## Crystals that contain fluorine: minimum direct gaps

This table brings together 9 crystals that contain fluorine and their minimum direct gaps. The numbers come from PBE0@PBE calculations run in GPAW 26.7.0. Before these calculations, all structures were relaxed with rev-vdW-DF2. The mean atomic mass is fixed by the formula, so it is not a calculated result like the rest.

| crystal | structure | minimum direct gap (eV) | mean atomic mass (u) |
|---|---|---|---|
| GeF2 | Pnma | 6.4 | 36.9 |
| GeF2 | P2_12_12_1 | 6.3 | 36.9 |
| ZrSnF6 | P2/c | 6.0 | 40.5 |
| BaSnF4 | P4/nmm | 5.2 | 55.3 |
| GeF2 | rutile | 4.9 | 36.9 |
| Ge2NF | Aem2 | 2.3 | 44.6 |
| Ge2AsF | Pmn2_1 | 2.1 | 59.8 |
| Sn4AsClF4 | Cm | 1.7 | 66.1 |
| Sn2AsF | Pmn2_1 | 1.7 | 82.8 |

On the whole, crystals with a higher mean atomic mass have a smaller minimum direct gap, though not every pair follows this. Not every crystal fits, though. ZrSnF6 has a higher mean atomic mass than GeF2 (rutile) (40.5 u against 36.9 u), yet a larger minimum direct gap (6.0 eV against 4.9 eV). On average, the minimum direct gap is 1.8 eV for the 3 crystals that contain arsenic and 5.2 eV for the rest.